The following table gives calculated c/a ratio and shortest interatomic distance for 7 crystals of two elements. The calculations used r2SCAN+rVV10 and were carried out in the unnamed code.

| crystal | structure | c/a | shortest distance (Å) |
|---|---|---|---|
| InSe | R3m | 6.281 | 2.64 |
| InSe | P6_3/mmc | 4.215 | 2.64 |
| CuI | P-3m1 | 1.761 | 2.57 |
| PtSe2 | 2H-MoS2 type | 3.133 | 2.55 |
| TaS2 | CdI2 type | 1.769 | 2.47 |
| MoS2 | 3R-MoS2 type | 5.853 | 2.40 |
| BN | R3m | 3.902 | 1.44 |

Splitting the table by whether the crystals contain selenium gives a mean shortest interatomic distance of 2.61 Å for those 3 crystals and 2.22 Å for the rest. There is no clear connection here between shortest interatomic distance and c/a ratio.